For 6 crystals of three elements, the table gives the minimum direct gap and effective hole mass. These are calculated values, obtained with rev-vdW-DF2 in VASP 6.6.1. The atomic positions and cell shapes come from an earlier relaxation with r2SCAN. We include the mean atomic mass for reference. It comes from the chemical formula, not from the calculations.

```
crystal  structure  minimum direct gap (eV)  hole mass (mₑ)  mean atomic mass (u)
Al2BP3        P3m1                     1.30             0.3                  26.3
ZnAu2O4     I4_1/a                     1.36             0.9                  74.8
CdPbSe2     P6_3mc                     1.11             1.2                 119.4
Ga2BP3        P3m1                     0.93             0.2                  40.5
AlIn3P4         Pm                     1.03             0.2                  61.9
AlIn3N4         Pm                     0.37             0.2                  53.4
```

There is a tendency for the effective hole mass and the minimum direct gap to rise together: crystals with a larger effective hole mass usually have a larger minimum direct gap. One exception: CdPbSe2 has a larger effective hole mass than Al2BP3 (1.2 mₑ against 0.3 mₑ), while its minimum direct gap is smaller (1.11 eV against 1.30 eV). The 3 crystals that contain phosphorus have a mean effective hole mass of 0.2 mₑ, the others one of 0.8 mₑ.